**Volume per atom, formation energy and maximum zone-centre phonon frequency without LO shift for crystals that contain cadmium**

For 12 crystals that contain cadmium we calculated the volume per atom, formation energy and maximum zone-centre phonon frequency without LO shift with PET-OMat-S in UPET 0.3.1. The values are set out in the following table. The mean atomic mass is not a calculated result: it follows directly from the chemical formula.

\begin{tabular}{lrrrrr}
\hline
crystal & structure & volume per atom (Å³) & formation energy (eV/atom) & max. phonon at Γ, no LO shift (cm⁻¹) & mean atomic mass (u) \\
\hline
CdPbTe2 & Pmc2\_1 & 41.216 & -0.35 & 138.8 & 144 \\
MnCdTe2 & Pmn2\_1 & 34.110 & -0.29 & 182.8 & 106 \\
Cd3PbSe4 & Amm2 & 32.474 & -0.53 & 164.7 & 108 \\
CdPb2Te2Se & P-3m1 & 31.307 & -0.42 & 129.3 & 143 \\
ZnCdTeSe & R3m & 29.704 & -0.56 & 193.7 & 96 \\
TiCdCu2Te4 & I-42m & 29.546 & -0.31 & 274.5 & 100 \\
Cd5PbS6 & P3m1 & 27.592 & -0.59 & 285.9 & 80 \\
CdHgS2 & P-4m2 & 26.552 & -0.38 & 263.3 & 94 \\
BeCd2Se3 & Cc & 24.901 & -0.65 & 451.3 & 78 \\
MnZnCdS3 & Imm2 & 22.667 & -0.67 & 301.8 & 55 \\
Al2Cd3Pd3 & Pmm2 & 17.273 & -0.33 & 278.3 & 89 \\
Mg2CdN2 & P-3m1 & 13.046 & -0.27 & 484.2 & 38 \\
\hline
\end{tabular}

- A higher mean atomic mass tends to go with a larger volume per atom, although not in every case.
- Compare CdPb2Te2Se with MnCdTe2: mean atomic mass 143 u against 106 u, volume per atom 31.307 Å³ against 34.110 Å³. Here the higher mean atomic mass comes with a smaller volume per atom, contrary to the tendency.
- CdPbTe2 shows the largest volume per atom in the table, at 41.216 Å³, whilst Mg2CdN2 shows the smallest, at 13.046 Å³.
- For the 5 entries that contain tellurium, the mean volume per atom is 33.177 Å³. The remaining entries have a mean of 23.501 Å³.